Calculated volume per atom and Fermi velocity for crystals that contain germanium

The volume per atom and Fermi velocity in the following table were computed in GPAW with MS2, for 10 crystals that contain germanium. The mean atomic mass needs no calculation of this kind, since it follows from the formula of each crystal.

```
crystal   structure  volume per atom (Å³)  mean atomic mass (u)  mean Fermi velocity (×10⁵ m/s)
GeAs      rock salt                18.950                 73.78                           14.93
LiCd2Ge       F-43m                18.864                 76.10                            9.27
ZrTaGe2        Pmm2                17.683                104.36                            5.83
SiGe      NiAs type                17.531                 50.36                           12.00
NbGe2        I4/mmm                15.932                 79.39                            7.11
Cu2AgGe     Heusler                13.902                 76.90                           10.03
ZnCu2Ge     Heusler                13.136                 66.28                            8.48
Fe3Ge    Cu3Au type                11.787                 60.04                            3.01
CrCo2Ge     Heusler                11.495                 60.62                            3.54
Ni3Ge    Cu3Au type                10.891                 62.18                            1.76
```

As a rule, a higher Fermi velocity goes with a larger volume per atom in this table, with some exceptions. Compare Cu2AgGe and ZrTaGe2: the Fermi velocity is higher for Cu2AgGe (10.03 ×10⁵ m/s, against 5.83 ×10⁵ m/s), but the volume per atom is smaller (13.902 Å³, against 17.683 Å³). GeAs has the highest Fermi velocity in the table, 14.93 ×10⁵ m/s, and Ni3Ge the lowest, 1.76 ×10⁵ m/s.